This table holds the Fermi velocity and maximum atomic spin moment of 12 crystals that contain nickel. The numbers come from r2SCAN calculations run in GPAW. The structures used here come from an earlier relaxation with PBE, which is another method. The mean atomic mass is not a calculated result. It follows from the formula.

```
crystal    structure  mean Fermi velocity (×10⁵ m/s)  max. spin moment of an atom (μB)  mean atomic mass (u)
AlNi3     Cu3Au type                            3.16                              0.38                    51
NiCu            R-3m                            4.02                              0.53                    61
NiPd       NiAs type                            2.62                              0.99                    83
NiCuPt2        P-6m2                            3.84                              0.99                   128
NiPd         WC type                            2.29                              1.01                    83
NiPd            R-3m                            5.14                              1.07                    83
CoNiRu          I4mm                            3.70                              1.95                    73
CoNiPBr         P3m1                            3.15                              2.05                    57
CrFe2Ni         P4mm                            3.46                              2.82                    56
FeNi       CsCl type                            3.16                              3.09                    57
AlFeNiRu       F-43m                            3.15                              3.18                    61
MnNi       CsCl type                            4.60                              3.73                    57
```

The maximum atomic spin moment does not tell you much about the Fermi velocity here. We see no clear trend. The Fermi velocity spans from 2.29 ×10⁵ m/s for NiPd (WC type) to 5.14 ×10⁵ m/s for NiPd (R-3m).